Lattice parameter a, density, formation energy and Fermi velocity for crystals with the rock-salt structure

I calculated the lattice parameter a, density, formation energy and Fermi velocity for 7 crystals with the rock-salt structure with PBEsol, using GPAW, and list the results below.

```
crystal  a (Å)  density (g/cm³)  formation energy (eV/atom)  mean Fermi velocity (×10⁵ m/s)
SiSn     5.575            5.628                        0.27                          12.909
ScSb     5.797            5.684                       -0.99                           6.852
InSe     5.798            6.606                       -0.44                           9.042
LaSe     6.023            6.625                       -2.03                           6.881
CuTe     5.392            8.100                        0.00                           9.658
YHg      6.057            8.655                       -0.33                           3.914
PtSi     5.005           11.822                       -0.34                           9.288
```

Where the lattice parameter a is larger, the Fermi velocity tends to be lower. The tendency does not hold for SiSn and PtSi. Although SiSn has the larger lattice parameter a, 5.575 Å compared with 5.005 Å, its Fermi velocity of 12.909 ×10⁵ m/s is higher than the 9.288 ×10⁵ m/s of PtSi. The Fermi velocity ranges from 3.914 ×10⁵ m/s for YHg to 12.909 ×10⁵ m/s for SiSn.